This section reports band gap, electron affinity and ionisation energy of 9 single layers, computed with revPBE+D3(BJ) in GPAW. Structures were taken from a prior relaxation with PBE+D3(BJ).

| crystal | band gap (eV) | electron affinity (eV) | ionisation energy (eV) |
|---|---|---|---|
| CuAgI2 | 1.98 | 2.8 | 4.8 |
| GaS | 2.59 | 3.5 | 6.0 |
| Ge2AsP | 1.67 | 3.5 | 5.2 |
| CaCdH4O4 | 3.41 | 1.1 | 4.5 |
| Bi2S3 | 1.19 | 5.1 | 6.3 |
| InS | 1.93 | 4.4 | 6.3 |
| MgPb3I8 | 2.85 | 3.1 | 6.0 |
| Mg2SnBr6 | 2.94 | 3.3 | 6.2 |
| Bi2Te3 | 1.16 | 3.9 | 5.1 |

A larger band gap mostly goes with a smaller electron affinity in this set. Mg2SnBr6 and CuAgI2 do not follow this tendency. Mg2SnBr6 has the larger band gap (2.94 eV against 1.98 eV), but its electron affinity (3.3 eV) is larger than that of CuAgI2 (2.8 eV). Of the crystals listed, Bi2S3 has the largest electron affinity, at 5.1 eV, and CaCdH4O4 the smallest, at 1.1 eV. For the 3 crystals in the table that contain sulfur, the electron affinity averages 4.3 eV. The remaining crystals average 3.0 eV.